Results for crystals of space group P4/mmm that contain silver, bulk modulus and mean nearest-neighbour distance

Calculated bulk modulus and mean nearest-neighbour distance are given for 15 crystals of space group P4/mmm that contain silver. The calculations were done with PBEsol in the unnamed plane-wave code.

| crystal | bulk modulus (GPa) | mean nearest-neighbour distance (Å) |
|---|---|---|
| TiAlAg2 | 120 | 2.762 |
| TaCo2Ag | 232 | 2.593 |
| ZrAg | 115 | 2.965 |
| TiAl2Ag | 118 | 2.792 |
| Sc5NiAg4 | 96 | 2.867 |
| Co2AgMo | 237 | 2.572 |
| La2CuAg | 58 | 3.130 |
| NaAgCl2 | 41 | 2.745 |
| AgMo3 | 209 | 2.708 |
| Al2CuAg | 112 | 2.720 |
| Al5AgWMo | 155 | 2.717 |
| Al3Co2Ag | 151 | 2.500 |
| TiGa2Ag | 121 | 2.774 |
| TiAgIr2 | 253 | 2.724 |
| AgRu3 | 248 | 2.643 |

In most cases, a larger mean nearest-neighbour distance goes with a lower bulk modulus. Exceptions may occur. Against this tendency, the bulk modulus of TiAgIr2 (253 GPa) is higher than that of Al3Co2Ag (151 GPa), although TiAgIr2 has a larger mean nearest-neighbour distance (2.724 Å against 2.500 Å). The mean nearest-neighbour distance ranges from 2.500 Å for Al3Co2Ag to 3.130 Å for La2CuAg. AgMo3 and Al2CuAg have nearly the same mean nearest-neighbour distance: 2.708 Å and 2.720 Å. Their bulk modulus differs clearly, 209 GPa against 112 GPa.